### Computed longitudinal speed of sound and mean nearest-neighbour distance for a set of crystals that contain strontium

For 16 crystals that contain strontium, the table reports the longitudinal speed of sound and mean nearest-neighbour distance. All entries come from PBE calculations that we run in SIESTA 5.4.2.

```
crystal              structure  longitudinal speed of sound (km/s)  mean nearest-neighbour distance (Å)
Ba4Sr                     I4/m                               3.093                               4.1521
SrCd                 CsCl type                               3.160                               3.4948
SrCdPCl                   Pmm2                               3.745                               2.7116
SrCa3               Cu3Au type                               3.905                               3.9340
SrCaAsBr                P4/mmm                               4.166                               3.0747
SrSe                 rock salt                               4.222                               3.1571
Sr6BiSbN2                Fm-3m                               4.317                               2.8316
Sr2Ca2AsPBr2            I4/mmm                               4.371                               3.0281
Sr4As2O                 I4/mmm                               4.622                               2.7600
SrCdF4                    R-3m                               4.819                               2.4115
BaSrCa2F8                 P2/m                               5.455                               2.4188
SrHfO3        cubic perovskite                               6.453                               2.2444
SrFeO3        cubic perovskite                               7.007                               2.0863
SrNbO3        cubic perovskite                               7.129                               2.2018
SrZrO3        cubic perovskite                               7.217                               2.2605
SrTi2SnO6                Fm-3m                               7.612                               2.1339
```

The longitudinal speed of sound and the mean nearest-neighbour distance run in opposite directions: where the longitudinal speed of sound is higher, the mean nearest-neighbour distance is usually smaller. SrSe and SrCdPCl illustrate a departure: the longitudinal speed of sound is 4.222 km/s for SrSe and 3.745 km/s for SrCdPCl, but the mean nearest-neighbour distance of SrSe (3.1571 Å) is larger than that of SrCdPCl (2.7116 Å). For the 6 entries that contain oxygen, the average longitudinal speed of sound comes to 6.673 km/s, while the remaining entries average 4.125 km/s.